Calculated maximum atomic spin moment and formation energy of crystals of four elements

For 19 crystals of four elements, the table gives maximum atomic spin moment and formation energy as calculated with PBE in VASP.

| crystal | structure | max. spin moment of an atom (μB) | formation energy (eV/atom) |
|---|---|---|---|
| MnZnSeS | Cm | 4.16 | -0.648 |
| NaMn2InSe4 | I-42m | 4.15 | -0.632 |
| Zn2CrAl3S8 | R-3m | 2.83 | -0.955 |
| Fe6Co6NiPt | P4mm | 2.77 | -0.041 |
| LaGa3Fe10C | Fmm2 | 2.55 | -0.167 |
| Fe4MoSiB | Cmc2_1 | 2.38 | -0.252 |
| La2InFeNi | Pbam | 1.94 | -0.275 |
| Ti2CrWN4 | P-3m1 | 1.85 | -0.914 |
| Ca4Fe2NiC5 | C2/m | 1.72 | -0.037 |
| Mn2Rh2SbAs3 | Pm | 1.70 | -0.309 |
| KBa3Ru2O9 | P6_3/mmc | 1.51 | -1.832 |
| TiV2MoO8 | Cmmm | 1.32 | -2.399 |
| RbK3Ni2O4 | Amm2 | 1.21 | -1.166 |
| Ti2Ta2Co5Ni | P4/mmm | 1.02 | -0.218 |
| Ta2V2Pd9Rh3 | P-6m2 | 0.87 | -0.385 |
| LuCrB3C | Pbam | 0.00 | -0.497 |
| Ca2ZnNi7P3 | I-4m2 | 0.00 | -0.637 |
| La11In5Tl4Co4 | Cmmm | 0.00 | -0.384 |
| MgCo6As3P | P-6m2 | 0.00 | -0.401 |

- NaMn2InSe4 and Ca2ZnNi7P3 have nearly the same formation energy, -0.632 eV/atom and -0.637 eV/atom, but clearly different maximum atomic spin moments, 4.15 μB and 0.00 μB.
- Across this table, maximum atomic spin moment and formation energy are not clearly related.
- The 3 crystals that contain manganese have a mean maximum atomic spin moment of 3.34 μB, the others one of 1.37 μB.

Not all of these crystals need be makeable, and calculations of this kind cannot tell. Some exist only on paper.